**Tabulated density and mean nearest-neighbour distance for crystals that contain hafnium**

Collected below are the density and mean nearest-neighbour distance of 9 crystals that contain hafnium, obtained from SevenNet-l3i5 calculations carried out with SevenNet. Only the mean atomic mass is independent of the calculations. It is obtained from the formula of each crystal. Whether every crystal listed here can actually be made is not something such calculations reveal, and some are known only on paper.

| crystal | structure | density (g/cm³) | mean nearest-neighbour distance (Å) | mean atomic mass (u) |
|---|---|---|---|---|
| ZrHfTi2S8 | P2 | 4.142 | 2.423 | 51.8 |
| HfB | rock salt | 11.109 | 2.419 | 94.7 |
| La2HfNiO6 | P4/mmm | 7.723 | 2.134 | 61.1 |
| HfNbNO3 | P2_1 | 8.007 | 2.032 | 55.6 |
| ZrHf6TiN8 | Cm | 11.853 | 2.249 | 82.6 |
| Hf2Ti2CN | Cmmm | 9.185 | 2.163 | 79.8 |
| Hf3SiGe2Sn2O16 | Pmm2 | 7.308 | 1.937 | 50.1 |
| HfSn3S8 | I-42m | 4.922 | 2.518 | 65.9 |
| Hf3N2 | R-3m | 13.380 | 2.267 | 112.7 |

Broadly speaking, density and mean atomic mass move together: the crystals whose density is higher mostly show a higher mean atomic mass. The tendency is not without exceptions. Thus HfNbNO3 has a higher density than HfSn3S8 (8.007 g/cm³ against 4.922 g/cm³), yet its mean atomic mass is lower: 55.6 u compared with 65.9 u. In HfSn3S8 each atom occupies more space than in HfNbNO3, at 22.24 Å³ compared with 11.52 Å³. That alone explains why HfSn3S8 is the less dense crystal, even with its heavier atoms, since density is mean atomic mass divided by volume per atom. Splitting the table, one finds a mean density of 10.606 g/cm³ among the 4 crystals that contain nitrogen and of 7.041 g/cm³ among the others.